**A survey of point defects in crystals that contain aluminium by calculated distance to the site's neighbours, maximum gap near the Fermi level and change in volume per atom**

Listed below are 16 point defects in crystals that contain aluminium, each with its distance to the site's neighbours, maximum gap near the Fermi level and change in volume per atom as calculated with PBEsol in VASP.

\begin{tabular}{lrrrrr}
\hline
crystal & crystal structure & defect & mean distance to neighbours (Å) & max. gap near the Fermi level (eV) & change in volume (\%) \\
\hline
AlGa2In3N6 & P3m1 & Zn-doped, cell of 36 atoms & 1.990 & 0.41 & -1.7 \\
Al4Ga2Sb3As3 & Cm & 11.1\% Se & 2.567 & 0.46 & -0.8 \\
Al2In3As4P & R3m & Zn-doped, cell of 30 atoms & 2.475 & 0.43 & -0.4 \\
Al2SbAs & R3m & Ga-doped, cell of 28 atoms & 2.563 & 0.41 & -0.2 \\
Al4BSbAs4 & Cm & Ge-doped, cell of 30 atoms & 2.552 & 0.35 & 0.2 \\
ScAlN2 & Cm & Fe-doped, +1.5\% biaxial strain in the (10-10) plane, cell of 36 atoms & 1.995 & 1.06 & 0.2 \\
InAlN2 & R3m & Sn-doped, cell of 28 atoms & 2.071 & 0.78 & 0.5 \\
Al2GaP3 & Imm2 & Ge-doped, −2\% biaxial strain in the (100) plane, cell of 30 atoms & 2.360 & 1.03 & 0.6 \\
ScAlO3 & R32 & 12.5\% Mg & 2.091 & 4.29 & 1.2 \\
Al2Ga6As7P & P3m1 & Sn-doped, cell of 48 atoms & 2.639 & 0.48 & 1.5 \\
Zn3Al2S6 & R3 & Cl-doped, cell of 33 atoms & 2.395 & 2.28 & 1.9 \\
Al3GaO6 & R3 & 16.7\% Si & 1.825 & 3.64 & 2.2 \\
Al3Ga3PN5 & P1 & 6.67\% S & 2.324 & 1.53 & 3.3 \\
Al2GaN3 & P3m1 & Hg-doped, cell of 24 atoms & 2.189 & 1.61 & 3.4 \\
AlBN2 & C222 & 25\% Si, +3\% biaxial strain in the (110) plane & 1.789 & 2.62 & 3.8 \\
AlGaO3 & R32 & 8.33\% F & 2.124 & 3.21 & 4.4 \\
\hline
\end{tabular}

Of the crystals listed, AlGaO3 with 8.33% F has the largest change in volume per atom, 4.4 %, and Zn-doped AlGa2In3N6 the smallest, -1.7 %. In general, a larger maximum gap near the Fermi level goes together with a larger change in volume per atom, though not in every case. One exception is ScAlO3 with 12.5% Mg: its maximum gap near the Fermi level is larger than that of Hg-doped Al2GaN3 (4.29 eV against 1.61 eV), yet its change in volume per atom, 1.2 %, is smaller than that of Hg-doped Al2GaN3, 3.4 %. A further exception is found for Al4Ga2Sb3As3 with 11.1% Se and Ge-doped Al4BSbAs4. Al4Ga2Sb3As3 with 11.1% Se has the larger maximum gap near the Fermi level (0.46 eV against 0.35 eV), yet its change in volume per atom of -0.8 % is smaller than the 0.2 % of Ge-doped Al4BSbAs4. On average, the change in volume per atom is -0.5 % for the 3 crystals that contain indium, against 1.7 % for the rest.